## Computed minimum direct gaps, crystals of space group P3m1

The table lists the minimum direct gaps of 9 crystals of space group P3m1, calculated with PW91 in FLEUR. Before these calculations, the structures were relaxed with PBE. Mean atomic mass follows from the formula alone and is not a result of the calculations.

| crystal | mean atomic mass (u) | minimum direct gap (eV) |
|---|---|---|
| YAlO3 | 32.78 | 2.9 |
| GaInP2 | 61.62 | 0.5 |
| ScAlN2 | 24.99 | 3.2 |
| ZnSn2S3 | 66.50 | 1.5 |
| LuYO3 | 62.37 | 4.2 |
| GaAlP2 | 39.66 | 1.5 |
| LaLuO3 | 72.38 | 4.4 |
| SiC2 | 17.37 | 2.9 |
| ZnS | 48.72 | 2.0 |

At 4.4 eV, the minimum direct gap of LaLuO3 is the largest in the table. At 0.5 eV, that of GaInP2 is the smallest. Across these crystals, the mean atomic mass varies without a clear dependence on the minimum direct gap.